Calculated mean nearest-neighbour distance, band gap and ionisation energy of sheets that contain selenium

Using r2SCAN in the unnamed plane-wave code, I worked out the mean nearest-neighbour distance, band gap and ionisation energy for 9 sheets that contain selenium, and these calculated values make up the table below.

| crystal | mean nearest-neighbour distance (Å) | band gap (eV) | ionisation energy (eV) |
|---|---|---|---|
| SiSe2 | 2.2791 | 3.10 | 6.21 |
| Zr2PtSe3S3 | 2.5287 | 1.08 | 5.99 |
| AlGaIn2Se4 | 2.5497 | 1.84 | 5.58 |
| Zr3SeS5 | 2.5768 | 1.34 | 6.53 |
| ZrTi2Se6 | 2.5828 | 0.18 | 5.56 |
| ZrTiSe4 | 2.5970 | 0.40 | 5.83 |
| HfTeSe | 2.7475 | 0.30 | 5.02 |
| Bi2Sb4TeSe8 | 2.8346 | 0.82 | 5.72 |
| Bi2Sb4Te6Se3 | 2.9367 | 0.83 | 5.36 |

The data suggest that the ionisation energy tends to decrease as the mean nearest-neighbour distance increases, even if not every crystal follows this. Zr3SeS5 and Zr2PtSe3S3 are a case where the tendency fails, since Zr3SeS5 has the larger mean nearest-neighbour distance (2.5768 Å compared with 2.5287 Å) but an ionisation energy that is higher (6.53 eV compared with 5.99 eV). The mean ionisation energy is 5.37 eV for the 3 crystals that contain tellurium and 5.95 eV for all the others. Zr3SeS5 comes out with the highest ionisation energy in the table, 6.53 eV, whilst HfTeSe has the lowest ionisation energy, 5.02 eV.